### Crystals that contain oxygen: densities

The values in this table are calculated densities for 17 crystals that contain oxygen, obtained with SevenNet-l3i5 as implemented in SevenNet 0.13.0. No calculation is needed for the mean atomic mass, which follows from the formula.

```
crystal     structure  mean atomic mass (u)  density (g/cm³)
Ba8S7O          P-3m1                    84            4.364
MgCd3O4            Cm                    53            5.586
ZrHf3O8          Amm2                    63            9.172
MgZnGe4O10       Amm2                    34            5.038
Ba2HfTiO6      P4/mmm                    60            7.063
NbAlO4         Cmc2_1                    31            4.068
SiGeSn2O8        P2/m                    39            6.053
Ti4GeSnO12       C222                    32            2.610
BaSrPb2O6      P4/mmm                    74            7.551
AlGa3Cu4O8      P-3m1                    39            5.806
Bi2SeO2        I4/mmm                   106            9.202
ZnGa4CdO8       F-43m                    42            6.077
BaPbO3         I4/mcm                    79            7.906
CuReO4          Fd-3m                    52            6.213
Ba2Sr3CdO6       Pmm2                    62            5.599
BaCuSnO4         I4mm                    55            6.471
MgTi2CdO6          R3                    33            4.812
```

Of all entries, Bi2SeO2 has the highest density (9.202 g/cm³) and Ti4GeSnO12 the lowest (2.610 g/cm³). The mean atomic mass and the density tend to rise together: a higher mean atomic mass usually goes with a higher density. The tendency does not hold for Ba8S7O and CuReO4. Although the mean atomic mass of Ba8S7O, 84 u, is higher than that of CuReO4, 52 u, its density of 4.364 g/cm³ is lower than the 6.213 g/cm³ of CuReO4. The volume per atom of Ba8S7O is 31.8 Å³, against 14.0 Å³ for CuReO4. This explains why Ba8S7O is the less dense crystal despite its heavier atoms, since density is mean atomic mass over volume per atom. Splitting the table gives a mean density of 4.567 g/cm³ for the 3 crystals that contain germanium and 6.421 g/cm³ for all others. ZrHf3O8 and Ba2Sr3CdO6 show that a similar mean atomic mass need not mean a similar density. The mean atomic masses are 63 u and 62 u, the densities 9.172 g/cm³ and 5.599 g/cm³.